The following table contains the maximum atomic spin moment, change in volume per atom and distance to the site's neighbours of 9 point defects in crystals that contain aluminium. These values were obtained by calculation with HSE06, run in the unnamed plane-wave code.

| crystal | crystal structure | defect | max. spin moment of an atom (μB) | change in volume (%) | mean distance to neighbours (Å) |
|---|---|---|---|---|---|
| AlPt | P2_13 | 6.25% Mn | 4.29 | 0.90 | 2.725 |
| TiAlCu2 | Heusler | 25% V | 2.59 | 0.19 | 2.640 |
| AlN | zinc blende | Ni-doped, cell of 54 atoms | 1.88 | 0.21 | 1.931 |
| TaAlCo2 | Heusler | W-doped, cell of 32 atoms | 1.42 | −0.44 | 2.540 |
| Al2O3 | R-3c | Ru-doped, cell of 70 atoms | 0.71 | 1.06 | 2.017 |
| MgAl2O4 | Cmcm | Zn-doped, cell of 70 atoms | 0.58 | 0.92 | 2.048 |
| Al4CO4 | Cmc2_1 | 6.25% Pb | 0.32 | 2.61 | 2.259 |
| Zn3Al2Se6 | R3 | 8.33% In | 0.24 | 2.10 | 2.756 |
| BaAl2O4 | P6_322 | 8.33% Pb | 0.19 | 2.45 | 2.115 |

The maximum atomic spin moment and the distance to the site's neighbours did not appear to be related in any clear way for these crystals. No crystal in the table exceeded Zn3Al2Se6 with 8.33% In in distance to the site's neighbours (2.756 Å), and none fell below Ni-doped AlN (1.931 Å).